Calculations with PBE in CP2K give the band gap, electron affinity and ionisation energy of the 16 films that contain oxygen listed here. The crystal structures had been relaxed with r2SCAN before these calculations.

```
crystal          crystal structure    film  band gap (eV)  electron affinity (eV)  ionisation energy (eV)
TiGeO4(010)                   Cmmm  13.0 Å          1.323                     6.3                     7.7
ZrGeO4(010)                   Cmmm   6.7 Å          1.763                     5.8                     7.5
NbVO5(010)                      Cm   5.5 Å          1.829                     4.9                     6.7
SiO2(110)                    I-42d  10.6 Å          4.184                     4.0                     8.2
MgTiO3(001)                   C2/m  19.1 Å          2.828                     3.7                     6.6
Al2O3(11-20)                   R3m  10.6 Å          3.450                     3.1                     6.6
Ba2YTaO6(110)                Fm-3m   8.9 Å          2.206                     3.1                     5.3
ZrHfO4(010)                   Pmmn   3.5 Å          3.686                     2.6                     6.3
Li2SiO3(110)                Cmc2_1  13.7 Å          4.537                     2.4                     6.9
Al2Si2O7(001)                 C2/c  13.2 Å          4.700                     1.8                     6.5
Y2ScAlO6(11-20)              P-6m2   7.1 Å          3.221                     1.8                     5.1
Y2O3(010)                     Pccn  12.1 Å          2.362                     1.8                     4.2
LaSO(110)                     Cmce  13.4 Å          1.700                     1.7                     3.4
LuYO3(11-20)                  P3m1   7.3 Å          2.673                     1.7                     4.4
ZrO2(010)                   P2_1/c   5.2 Å          2.228                     1.6                     3.8
NaHO(010)                   P2_1/m  10.1 Å          2.644                     1.4                     4.0
```

Among these crystals, the band gap is largest for Al2Si2O7(001) and smallest for TiGeO4(010), at 4.700 eV and 1.323 eV respectively. Knowing the electron affinity of a crystal in this table says little about its band gap. Of the crystals listed, 3 contain silicon. Their mean band gap is 4.474 eV, while that of the others is 2.455 eV.